## Table of outward shift of the neighbours and maximum shift of a host atom for point defects in crystals that contain germanium

Calculations with SevenNet-0 in SevenNet 0.13.0 gave the outward shift of the neighbours and maximum shift of a host atom of 9 point defects in crystals that contain germanium. The table shows the results.

| crystal | crystal structure | defect | mean outward shift of neighbours (Å) | max. shift of a host atom (Å) |
|---|---|---|---|---|
| Zr2SiGeO8 | I-4 | O vacancy (next to 1 Ge), cell of 23 atoms | −0.4 | 0.414 |
| GeO2 | P3_121 | O vacancy, cell of 26 atoms | −0.3 | 0.372 |
| Si2Ge | Cm | Si vacancy (site 2 of 8), cell of 35 atoms | −0.2 | 0.353 |
| Si13Ge3 | Cm | Ge vacancy (site 1 of 3), cell of 31 atoms | −0.2 | 0.326 |
| Si3Ge4 | R3m | Si vacancy (site 2 of 6), cell of 41 atoms | −0.2 | 0.255 |
| Si2GeN4 | Pm | N vacancy (site 2 of 8), cell of 27 atoms | −0.1 | 0.239 |
| NiPd2RuGe2 | P-4m2 | Ni vacancy, cell of 23 atoms | −0.1 | 0.198 |
| Si4GeSn2C5 | Cm | Ge-on-Si antisite (site 1 of 4), cell of 24 atoms | 0.1 | 0.059 |
| W2Si3Ge | P2/m | Si-on-Ge antisite, cell of 24 atoms | 0.0 | 0.055 |

- The maximum shift of a host atom is largest for the O vacancy in Zr2SiGeO8, at 0.414 Å. It is smallest for the Si-on-Ge antisite in W2Si3Ge, at 0.055 Å.
- The maximum shift of a host atom tends to fall as the outward shift of the neighbours rises. When the outward shift of the neighbours is larger, the maximum shift of a host atom is mostly smaller.
- The Ge-on-Si antisite in Si4GeSn2C5 and the Si-on-Ge antisite in W2Si3Ge break the pattern. The outward shift of the neighbours is 0.1 Å for the Ge-on-Si antisite in Si4GeSn2C5 and 0.0 Å for the Si-on-Ge antisite in W2Si3Ge. The maximum shift of a host atom is 0.059 Å for the Ge-on-Si antisite in Si4GeSn2C5 and 0.055 Å for the Si-on-Ge antisite in W2Si3Ge, so that of the Ge-on-Si antisite in Si4GeSn2C5 is larger.